The mean nearest-neighbour distances of the 12 crystals that contain oxygen in the following table are calculated values, obtained with PBE+U as implemented in SIESTA 5.4.2. Unlike the other columns, the mean atomic mass is derived from the formula rather than calculated.

```
crystal                    mean nearest-neighbour distance (Å)  mean atomic mass (u)
Ba3TiO5 (I4/mcm)                                          2.25                 59.98
Ba2HfTiO6 (P4mm)                                          2.18                 59.70
K2TaBiO6 (Fm-3m)                                          2.20                 56.41
ZrHfO4 (Cmmm)                                             2.11                 55.62
BiVO4 (I4_1/amd)                                          1.86                 53.99
ScTaO4 (P-4m2)                                            2.02                 48.32
TiSnO3 (cubic perovskite)                                 2.15                 42.91
Ti2SnO6 (C222)                                            1.85                 34.49
ScAlCu2O4 (C2/m)                                          1.91                 32.88
Si2GeSnO8 (Immm)                                          1.85                 31.29
Mg2CrMoO8 (Amm2)                                          1.78                 27.05
TiSi3O8 (P3m1)                                            1.65                 21.68
```

There is a general tendency for the mean nearest-neighbour distance to be larger in crystals whose mean atomic mass is higher. This is not without exceptions. BiVO4, whose mean atomic mass of 53.99 u is higher than that of TiSnO3 (42.91 u), has a mean nearest-neighbour distance of 1.86 Å, which is smaller than the 2.15 Å of TiSnO3. The mean nearest-neighbour distance is largest for Ba3TiO5, at 2.25 Å, and smallest for TiSi3O8, at 1.65 Å.